### Calculated minimum direct gaps of crystals that contain fluorine

We report calculated minimum direct gaps for 13 crystals that contain fluorine. Calculations used PBE0@PBE in GPAW. All structures had been relaxed with r2SCAN prior to these calculations. Mean atomic mass is determined by the formula and was not computed.

| crystal | mean atomic mass (u) | minimum direct gap (eV) |
|---|---|---|
| Sn2OF2 (P4_2/nmc) | 58.3 | 3.9 |
| KZnF3 (cubic perovskite) | 32.3 | 8.7 |
| TlAsF6 (R-3) | 49.2 | 7.2 |
| ZnF2 (rutile) | 34.5 | 7.0 |
| BaClF (P4/nmm) | 63.9 | 7.7 |
| RbAsF6 (R-3) | 34.3 | 9.0 |
| NaBiF6 (R-3) | 43.2 | 6.1 |
| Cs2RbBiF6 (Fm-3m) | 67.4 | 7.1 |
| YSeF (R-3m) | 62.3 | 5.0 |
| K2NaAlF6 (Fm-3m) | 24.2 | 10.3 |
| SrBrF (P4/nmm) | 62.2 | 7.1 |
| NaSbF6 (R-3) | 32.3 | 8.6 |
| HgF2 (fluorite) | 79.5 | 3.8 |

The largest minimum direct gap is found for K2NaAlF6, the smallest minimum direct gap for HgF2. In most cases the mean atomic mass is lower where the minimum direct gap is larger. For BaClF and NaBiF6 the trend does not hold: BaClF has the larger minimum direct gap (7.7 eV, 6.1 eV for NaBiF6), and its mean atomic mass of 63.9 u is higher than the 43.2 u of NaBiF6. A second exception is Cs2RbBiF6 against Sn2OF2: the minimum direct gap of Cs2RbBiF6 is larger (7.1 eV against 3.9 eV), yet its mean atomic mass is higher (67.4 u against 58.3 u). Despite similar minimum direct gap (7.0 eV for ZnF2, 7.1 eV for SrBrF), the mean atomic mass differs markedly: 34.5 u against 62.2 u.